The table gives the c-axis Drude plasma energy, formation energy and product of resistivity and mean free path of 6 crystals that contain nitrogen, all of which I computed at the r2SCAN level using the unnamed code.

```
crystal,c-axis Drude plasma energy (eV),formation energy (eV/atom),resistivity × mean free path (×10⁻¹⁶ Ω m²)
ScHfN2 (R-3m),6.812,-2.12,10.44
HfTi2CN2 (I4/mmm),6.590,-1.61,8.52
Nb2CN (P3m1),6.029,-0.48,9.58
ZrTiN2 (P-6m2),5.857,-1.80,14.61
NbRuN2 (P-6m2),4.976,-0.13,7.77
TaWMoN3 (P3m1),4.525,-0.61,8.92
```

Across the table, the formation energy and the product of resistivity and mean free path broadly move in opposite directions. An exception: Nb2CN has a higher formation energy than HfTi2CN2 (-0.48 eV/atom against -1.61 eV/atom), yet its product of resistivity and mean free path of 9.58 ×10⁻¹⁶ Ω m² is larger than the 8.52 ×10⁻¹⁶ Ω m² of HfTi2CN2.